# Calculated gap between filled and empty levels, maximum shift of a host atom and outward shift of the neighbours for point defects in crystals that contain aluminium

Using VASP with PBE, I calculated the gap between filled and empty levels, maximum shift of a host atom and outward shift of the neighbours of 8 point defects in crystals that contain aluminium, as listed below.

\begin{tabular}{lrrrrr}
\hline
crystal & crystal structure & defect & gap between filled and empty levels (eV) & max. shift of a host atom (Å) & mean outward shift of neighbours (Å) \\
\hline
AlBN2 & P-4m2 & N vacancy, cell of 31 atoms & 0.16 & 0.3 & 0.022 \\
Al3Ga2InN6 & Cm & Ga vacancy (site 1 of 2), cell of 35 atoms & 0.16 & 0.3 & 0.204 \\
AlGaS3 & C2/m & Ga vacancy, cell of 29 atoms & 0.15 & 0.7 & -0.047 \\
GaAlSb2 & R3m & Ga vacancy, cell of 27 atoms & 0.00 & 0.3 & -0.281 \\
Al3Ga2As3P2 & Cm & As vacancy (site 2 of 3), cell of 29 atoms & 0.04 & 0.3 & -0.240 \\
Al4AsP3 & P-43m & As-on-Al antisite, cell of 32 atoms & 0.20 & 0.2 & 0.137 \\
Al5As3P2 & R3m & As-on-P antisite (site 1 of 2), cell of 40 atoms & 1.35 & 0.1 & 0.059 \\
Sc2AlGaN4 & R3m & N vacancy (next to 6 Sc), cell of 31 atoms & 0.00 & 0.1 & 0.049 \\
\hline
\end{tabular}

Averaged over the 5 crystals that contain gallium, the gap between filled and empty levels was 0.07 eV. For the others the mean was 0.57 eV. Crystals with a larger gap between filled and empty levels mostly had a larger outward shift of the neighbours as well. One exception was the Ga vacancy in AlGaS3: its gap between filled and empty levels was larger than that of the N vacancy in Sc2AlGaN4 (0.15 eV against 0.00 eV), yet its outward shift of the neighbours was smaller (−0.047 Å against 0.049 Å).